**A computational survey of surface energy and mean nearest-neighbour distance in films that contain selenium**

The table below summarises the surface energy and mean nearest-neighbour distance of 8 films that contain selenium. All values were obtained from SevenNet-l3i5 calculations performed in SevenNet 0.13.0.

```
crystal             crystal structure    film  surface energy (J/m²)  mean nearest-neighbour distance (Å)
NaCrSe2(11-20)                   R-3m   5.6 Å                    0.6                                2.574
GaAgSe2(110)                    I-42d   6.3 Å                    0.3                                2.437
Cu2GeSe3(100)                    Imm2   6.0 Å                    0.3                                2.370
MgBeSe2(11-20)                   P3m1   9.7 Å                    0.3                                2.298
Zn2Cd2Te3Se(11-20)                R3m   8.9 Å                    0.2                                2.639
Pb3TeSe2(100)                    Immm   9.6 Å                    0.2                                3.030
Cd3Te2Se(010)                    Imm2  13.5 Å                    0.2                                2.734
SnSe(110)                   rock salt   8.4 Å                    0.2                                2.808
```

A higher surface energy is, for the most part, accompanied by a smaller mean nearest-neighbour distance. NaCrSe2(11-20) and Cu2GeSe3(100) run counter to this tendency. The surface energy of NaCrSe2(11-20) (0.6 J/m²) exceeds that of Cu2GeSe3(100) (0.3 J/m²), whereas the mean nearest-neighbour distance of NaCrSe2(11-20) (2.574 Å) is larger than that of Cu2GeSe3(100) (2.370 Å). Across the table, the mean nearest-neighbour distance spans from 2.298 Å in MgBeSe2(11-20) up to 3.030 Å in Pb3TeSe2(100).